### Computed outward shift of the neighbours and maximum shift of a host atom in indium vacancies

The following 10 indium vacancies are listed with their outward shift of the neighbours and maximum shift of a host atom, as calculated with MACE-MPA-0 in the program MACE.

```
crystal     crystal structure                                                defect  mean outward shift of neighbours (Å)  max. shift of a host atom (Å)
Nb2InC               P6_3/mmc                          In vacancy, cell of 31 atoms                                   0.0                            0.0
Hf2InPt2Sb              I-42d                          In vacancy, cell of 23 atoms                                   0.0                            0.1
GaInCu2O4               P-3m1                          In vacancy, cell of 31 atoms                                   0.1                            0.1
ScGaIn2O6                  R3            In vacancy (site 2 of 2), cell of 39 atoms                                   0.2                            0.2
In4Te3                   R-3m  In vacancy (next to 3 In and 3 Te), cell of 27 atoms                                   0.1                            0.3
GaInSbAs                 P3m1                          In vacancy, cell of 35 atoms                                  -0.3                            0.3
InCu3O2                  R-3m                          In vacancy, cell of 23 atoms                                  -0.4                            0.4
Ga2In3As4P                R3m   In vacancy (next to 3 As and 1 P), cell of 29 atoms                                  -0.3                            0.4
AlIn2As2P                Imm2                          In vacancy, cell of 29 atoms                                  -0.3                            0.5
InTe                        –                   In vacancy, sheet, cell of 35 atoms                                  -0.7                            1.4
```

On the whole, the crystals whose outward shift of the neighbours is larger are those whose maximum shift of a host atom is smaller. One counterexample is the In vacancy in ScGaIn2O6, whose outward shift of the neighbours of 0.2 Å is larger than that of the In vacancy in Nb2InC (0.0 Å), although its maximum shift of a host atom, 0.2 Å, is larger than the 0.0 Å of the In vacancy in Nb2InC. The largest maximum shift of a host atom in the table belongs to the In vacancy in InTe (1.4 Å), the smallest to the In vacancy in Nb2InC (0.0 Å).